**Crystals of space group R3 that contain oxygen: calculated effective electron mass and band gap**

Using GPAW at the GLLB-SC level, I obtained the effective electron mass and band gap for 12 crystals of space group R3 that contain oxygen, as tabulated below. Before these calculations, I relaxed the crystal structures with a different method, PBEsol.

| crystal | electron mass (mₑ) | band gap (eV) |
|---|---|---|
| ScAl2GaO6 | 0.48 | 7.7 |
| ScAlGa2O6 | 0.42 | 6.9 |
| Sc2GaInO6 | 0.50 | 6.4 |
| NaLiNb2O6 | 1.38 | 5.6 |
| Al2GaInO6 | 0.36 | 5.5 |
| Nb2PbO6 | 4.50 | 4.8 |
| AlInO3 | 0.35 | 4.7 |
| AlGaIn2O6 | 0.29 | 4.3 |
| LiTi2BiO6 | 1.89 | 4.3 |
| Ga3InO6 | 0.26 | 4.2 |
| TiCd2SnO6 | 0.38 | 4.2 |
| Li2NbBiO6 | 0.71 | 3.3 |

In terms of effective electron mass, Nb2PbO6 (4.50 mₑ) and Ga3InO6 (0.26 mₑ) mark the two ends of the set. I find no clear relation between the band gap and the effective electron mass in this set. Averaged over the 3 crystals that contain niobium, the effective electron mass is 2.20 mₑ. The remaining crystals average 0.55 mₑ.